**Table of transverse speed of sound, Young's modulus and minimum optical phonon frequency for crystals that contain zinc**

Below are PET-OMat-S values of transverse speed of sound, Young's modulus and minimum optical phonon frequency for 20 crystals that contain zinc, all calculated with UPET.

```
crystal              transverse speed of sound (km/s)  Young's modulus (GPa)  min. optical phonon at Γ (cm⁻¹)
Cs2ZnPbBr6 (P4/mmm)                              1.34                   21.2                             -120
Mg2ZnHg2Te5 (Cm)                                 1.58                   36.7                               23
Zn2Hg3Se2S3 (Cm)                                 1.77                   53.5                               24
Zn2CdTe3 (Cm)                                    1.82                   47.1                               32
MgZnCd2S4 (P3m1)                                 2.27                   53.1                               38
Zn4CdS5 (R3m)                                    2.64                   76.0                               40
Zn3Ga2Ag3 (Pmm2)                                 1.57                   55.9                               42
Zn2NiAuGe2 (R3m)                                 1.47                   51.7                               45
Zn5TeSe2S2 (I-4m2)                               2.40                   71.5                               47
CaZn2CdO4 (Amm2)                                 2.11                   58.0                               50
ZnBeTeS (Cm)                                     2.82                   90.9                               52
MgZn2SeS2 (P3m1)                                 2.59                   65.1                               53
ZnO (P4_2/mnm)                                   2.59                   95.7                               55
ScZnAu (Cmcm)                                    1.93                   91.8                               58
Mg14ZnIn (Amm2)                                  2.65                   43.8                               58
HfZnCu2S4 (I-4)                                  2.03                   58.3                               64
ZnNiPt2 (C2/m)                                   2.12                  182.5                              103
MgMnZnN3 (Cc)                                    3.49                  141.7                              116
Zn4Si2GeSnN8 (P1)                                4.09                  234.9                              117
HfZnGa2N4 (I-42m)                                3.03                  172.6                              153
```

Across the table, a higher minimum optical phonon frequency and a higher Young's modulus generally occur together. Exceptions exist. One is Mg14ZnIn, whose minimum optical phonon frequency of 58 cm⁻¹ is higher than the 40 cm⁻¹ of Zn4CdS5, while its Young's modulus of 43.8 GPa is lower than the 76.0 GPa of Zn4CdS5. Of all entries, Zn4Si2GeSnN8 has the highest Young's modulus, at 234.9 GPa, and Cs2ZnPbBr6 the lowest Young's modulus, at 21.2 GPa.

A negative frequency in the table marks an imaginary phonon mode. Where one appears, the structure is not stable in this form.